Distance to the site's neighbours, maximum gap near the Fermi level and change in volume per atom for point defects in crystals that contain tin

Below are distance to the site's neighbours, maximum gap near the Fermi level and change in volume per atom for 8 point defects in crystals that contain tin. The values were computed with LDA, using GPAW.

```
crystal    crystal structure                      defect  mean distance to neighbours (Å)  max. gap near the Fermi level (eV)  change in volume (%)
ZrSnS4                  Imma  Se-doped, cell of 24 atoms                           2.6987                               0.203                  0.56
Si4Ge5Sn                 I-4  Ga-doped, cell of 30 atoms                           2.4217                               0.366                  0.47
Sn2SeS3                 P3m1                     8.33% I                           2.9904                               0.407                  4.86
ZnSnP2                 I-42d  Au-doped, cell of 32 atoms                           2.3872                               0.492                  0.52
Ge5SnN8                 R-3m   O-doped, cell of 28 atoms                           2.0773                               0.847                  1.62
Si4SnC5                   Cm   N-doped, cell of 30 atoms                           1.8857                               0.934                 -0.63
Mg2SiSnN4                I-4  Ge-doped, cell of 32 atoms                           1.8619                               2.243                  1.27
Si3SnO8                 C2/m  Al-doped, cell of 36 atoms                           1.8905                               3.726                  1.16
```

The maximum gap near the Fermi level of Al-doped Si3SnO8, 3.726 eV, is the largest in the table. That of Se-doped ZrSnS4, 0.203 eV, is the smallest. Maximum gap near the Fermi level and distance to the site's neighbours tend to move in opposite directions: where maximum gap near the Fermi level is larger, distance to the site's neighbours is mostly smaller. The tendency does not hold for Sn2SeS3 with 8.33% I and Se-doped ZrSnS4. Although the maximum gap near the Fermi level of Sn2SeS3 with 8.33% I (0.407 eV) is larger than that of Se-doped ZrSnS4 (0.203 eV), its distance to the site's neighbours (2.9904 Å) is larger than that of Se-doped ZrSnS4 (2.6987 Å).